Below are 8 sheets that contain bismuth. For each one, the table shows the band gap and layer spacing that come out of our PBEsol+D3(BJ) calculations in SIESTA 5.4.2.

| crystal | form | band gap (eV) | layer spacing (Å) |
|---|---|---|---|
| LiBiBr2Cl2 | 3 layers | 2.607 | 4.8754 |
| Bi2S3 | parallel, S over a deeper S | 0.618 | 8.8448 |
| BiSbSe3 | 3 layers | 0.248 | 9.2752 |
| Bi2Se3 | 3 layers | 0.382 | 9.2773 |
| BiSbTe2Se | 3 layers | 0.279 | 9.6331 |
| BiSbTe3 | 2 layers | 0.493 | 9.9255 |
| Bi3SbTe6 | 2 layers | 0.551 | 9.9591 |
| Bi2Te3 | 2 layers | 0.612 | 9.9762 |

The band gap runs from 0.248 eV for BiSbSe3 up to 2.607 eV for LiBiBr2Cl2. If we plot layer spacing against band gap for these crystals, we get no clear pattern. We get a mean band gap of 0.303 eV for the 3 crystals that contain selenium and 0.976 eV for all the others.